## Density of states near the Fermi level and mean nearest-neighbour distance in a set of single layers

Using VASP 6.6.1 at the LDA level, I obtained the density of states near the Fermi level and mean nearest-neighbour distance for 17 single layers, as tabulated below.

```
crystal      DOS within 0.2 eV of the Fermi level (states/eV per atom)  mean nearest-neighbour distance (Å)
CoRhS2Br2                                                        0.246                               2.3038
HfVSeS3                                                          0.602                               2.3939
Ge2P2Te                                                          0.354                               2.4036
MoSnSe2S2                                                        0.587                               2.4695
VWSe4                                                            0.429                               2.4851
Pd2TeSe                                                          1.014                               2.4882
WSn3Se4S4                                                        0.349                               2.5056
TiTaSnSe6                                                        0.210                               2.5150
TiTaTe2S2                                                        0.600                               2.5201
TiTeSe                                                           0.454                               2.5766
ZrVTe2Se2                                                        0.680                               2.5771
LuNbSe6                                                          0.248                               2.5772
Hf3TiTe4Se4                                                      0.281                               2.6456
SnTeS                                                            0.402                               2.7005
Al2TeI2                                                          0.351                               2.8745
In2SnTe4                                                         0.247                               2.9327
La2TeI2                                                          0.480                               3.1574
```

In these data, knowing the mean nearest-neighbour distance of a crystal says little about its density of states near the Fermi level. A nearly identical mean nearest-neighbour distance (2.5771 Å for ZrVTe2Se2, 2.5772 Å for LuNbSe6) does not imply a similar density of states near the Fermi level: the values are 0.680 states/eV per atom and 0.248 states/eV per atom. Of all entries, Pd2TeSe has the highest density of states near the Fermi level (1.014 states/eV per atom) and TiTaSnSe6 the lowest (0.210 states/eV per atom).